Listed below are the band gap and density of 7 crystals of space group I4mm, as calculated with vdW-DF-C09 using SIESTA.

```
crystal    band gap (eV)  density (g/cm³)
Ag4I2BrCl          0.988              6.2
Ca3TaBiO7          0.000              5.4
MgSn3O4            1.371              5.3
YSc2Al2N5          0.379              4.5
VMoO5              0.000              3.3
VMoS5              0.000              2.5
NiCu4Ag2           0.000              9.9
```

The highest density in the table is found for NiCu4Ag2, at 9.9 g/cm³, and the lowest for VMoS5, at 2.5 g/cm³. The density does not follow the band gap in any clear way for these crystals.